Debye temperature, longitudinal speed of sound and density of crystals of space group I4_1/amd that contain oxygen

Listed below are 12 crystals of space group I4_1/amd that contain oxygen with their Debye temperature, longitudinal speed of sound and density, as calculated with MACE-MPA-0 in MACE.

\begin{tabular}{lrrr}
\hline
crystal & elastic Debye temperature (K) & longitudinal speed of sound (km/s) & density (g/cm³) \\
\hline
TaBO4 & 704.3 & 7.73 & 7.83 \\
ScAsO4 & 566.5 & 7.33 & 4.20 \\
HfSiO4 & 587.6 & 7.26 & 6.81 \\
TaAlO4 & 485.5 & 6.94 & 6.86 \\
ScSbO4 & 459.4 & 6.77 & 4.76 \\
TaGaO4 & 484.2 & 6.66 & 7.69 \\
PdO2 & 387.1 & 5.64 & 5.90 \\
ThGeO4 & 382.1 & 5.64 & 6.97 \\
SnO2 & 370.4 & 5.46 & 5.91 \\
SrCrO4 & 277.2 & 4.66 & 3.49 \\
AuO2 & 171.1 & 3.79 & 8.71 \\
ZnAu2O4 & 229.9 & 3.33 & 8.43 \\
\hline
\end{tabular}

Of the crystals listed, AuO2 had the highest density, 8.71 g/cm³, and SrCrO4 had the lowest density, 3.49 g/cm³. The longitudinal speed of sound and the density showed no evident connection among these crystals. Where a single element was replaced by the one below it in its group, the density rose at some steps and fell at others (TaBO4 7.83 g/cm³, TaAlO4 6.86 g/cm³, TaGaO4 7.69 g/cm³). With a longitudinal speed of sound of 7.33 km/s, ScAsO4 was close to HfSiO4 (7.26 km/s), but its density of 4.20 g/cm³ differed clearly from the 6.81 g/cm³ of HfSiO4.